For 8 point defects in crystals that contain nitrogen, the table gives the gap between filled and empty levels and change in volume per atom as calculated with r2SCAN in the unnamed code.

```
crystal,crystal structure,defect,gap between filled and empty levels (eV),change in volume (%)
Mg2InSbN4,Pmn2_1,"Ge-doped, cell of 32 atoms",0.00,-1.47
Ge3N4,P6_3/m,8.33% Ni,0.13,0.66
LiGe2N3,Cmc2_1,"C-doped, cell of 36 atoms",1.30,0.97
ZnAl6SiN8,Pm,"O-doped, cell of 32 atoms",0.00,1.07
GaAlN2,Cm,"Ge-doped, cell of 36 atoms",0.00,1.09
ZnGeN2,Pna2_1,"Au-doped, cell of 32 atoms",0.25,2.03
InN,wurtzite,"Cl-doped, cell of 36 atoms",0.00,4.38
Hf3Ti3N4O6,Amm2,16.7% Cl,0.95,11.25
```

Across the table, the gap between filled and empty levels gives no clear indication of the change in volume per atom.